**The maximum atomic spin moment and maximum gap near the Fermi level of point defects in crystals that contain silicon**

Below are calculated maximum atomic spin moment and maximum gap near the Fermi level for 9 point defects in crystals that contain silicon. The calculations used HSE06+D3(BJ) and ran in VASP. The crystal structures were relaxed beforehand with a different method, r2SCAN.

| crystal | crystal structure | defect | max. spin moment of an atom (μB) | max. gap near the Fermi level (eV) |
|---|---|---|---|---|
| Al2SiO5 | Pnma | Al vacancy (4-fold site), cell of 31 atoms | 0.74 | 4.1 |
| Si3Ge3N8 | C2 | Al-doped, cell of 28 atoms | 0.12 | 4.0 |
| Mg3ZnSi4N8 | P1 | 6.25% O | 0.23 | 3.2 |
| SnSiO4 | Cmmm | Si vacancy, cell of 23 atoms | 0.55 | 2.9 |
| MgZnSiO4 | Imma | Si vacancy, cell of 27 atoms | 0.43 | 2.5 |
| SiGe5N8 | Pm | 10% In | 0.51 | 2.3 |
| Si3SnC4 | P-43m | Al-doped, cell of 64 atoms | 0.03 | 2.1 |
| SiC | zinc blende | Ga-doped, cell of 32 atoms | 0.07 | 2.0 |
| MgSiAs2 | I-42d | As vacancy, cell of 31 atoms | 0.11 | 0.4 |

- At the top for maximum gap near the Fermi level stands the Al vacancy in Al2SiO5, with 4.1 eV. At the bottom stands the As vacancy in MgSiAs2, with 0.4 eV.
- Crystals with a larger maximum atomic spin moment mostly have a larger maximum gap near the Fermi level as well. The rule is not strict, though.
- The tendency does not hold for SiGe5N8 with 10% In and Al-doped Si3Ge3N8. With 0.51 μB against 0.12 μB, SiGe5N8 with 10% In has the larger maximum atomic spin moment, but with 2.3 eV against 4.0 eV, its maximum gap near the Fermi level is smaller.